The maximum gap near the Fermi level and change in volume per atom of 14 point defects in crystals that contain cadmium, calculated at the r2SCAN+D3(BJ) level with the unnamed plane-wave code, are listed in the table.

```
crystal,crystal structure,defect,max. gap near the Fermi level (eV),change in volume (%)
CdHgTeS,P-4m2,"As-doped, cell of 32 atoms",0.21,0.22
Cd3TeSe2,P3m1,25% P,0.32,-2.41
BeCdHgSe3,P3m1,"Al-doped, cell of 24 atoms",0.40,3.63
MgZnCdO3,P3m1,"Cl-doped, cell of 36 atoms",0.53,3.06
Cd8TeSe3S4,Pm,"Cl-doped, cell of 32 atoms",0.55,1.22
CdSiAs2,I-42d,"Ge-doped, cell of 32 atoms",0.78,0.28
Cd3Cu2Sn3O8,C2,"Al-doped, cell of 32 atoms",0.80,-0.81
Cd2SnO4,Pbam,"Ga-doped, cell of 28 atoms",0.86,-0.33
CdSnP2,I-42d,"Ga-doped, cell of 40 atoms",0.94,-1.33
Cd2SeS,P-4m2,"P-doped, cell of 32 atoms",1.10,-0.06
In2CdO4,spinel,"Zn-doped, cell of 56 atoms",1.28,-0.90
ZnCdSi2As4,I-4,"Hg-doped, cell of 64 atoms",1.29,0.70
Zn3CdSe2S2,Cm,"In-doped, +2.4% biaxial strain in the (11-20) plane, cell of 32 atoms",1.44,1.37
CdSbS2Br,C2/m,"Bi-doped, cell of 30 atoms",1.63,3.33
```

Within this table, the change in volume per atom shows no systematic dependence on the maximum gap near the Fermi level. Averaged over the 3 crystals that contain tin, the change in volume per atom amounts to -0.82 %. The average over the rest of the table is 0.95 %.